The table lists the maximum atomic spin moment, degree of spin polarisation near the Fermi level and density of states near the Fermi level of 8 crystals of space group P6_3/mmc, calculated with PBE in VASP. Structure relaxation was done separately, with PBEsol.

| crystal | max. spin moment of an atom (μB) | degree of spin polarisation (%) | DOS within 0.2 eV of the Fermi level (states/eV per atom) |
|---|---|---|---|
| CsTiBr3 | 0.89 | 86.8 | 0.55 |
| NiPd3 | 0.89 | 67.3 | 1.86 |
| Co3Ru | 0.95 | 25.5 | 1.32 |
| Co | 1.63 | 66.1 | 0.90 |
| MnFeSn | 2.72 | 48.3 | 1.17 |
| MnCoSn | 2.95 | 19.0 | 0.77 |
| MnOsSn | 3.12 | 13.4 | 0.85 |
| MnGaPt | 3.29 | 31.2 | 0.58 |

As a rule, a higher degree of spin polarisation near the Fermi level goes with a smaller maximum atomic spin moment in this table. One exception: MnFeSn has a higher degree of spin polarisation near the Fermi level than Co3Ru (48.3 % against 25.5 %), while its maximum atomic spin moment is larger (2.72 μB against 0.95 μB). Mean maximum atomic spin moment: 3.02 μB for the 4 crystals that contain manganese, 1.09 μB for the rest.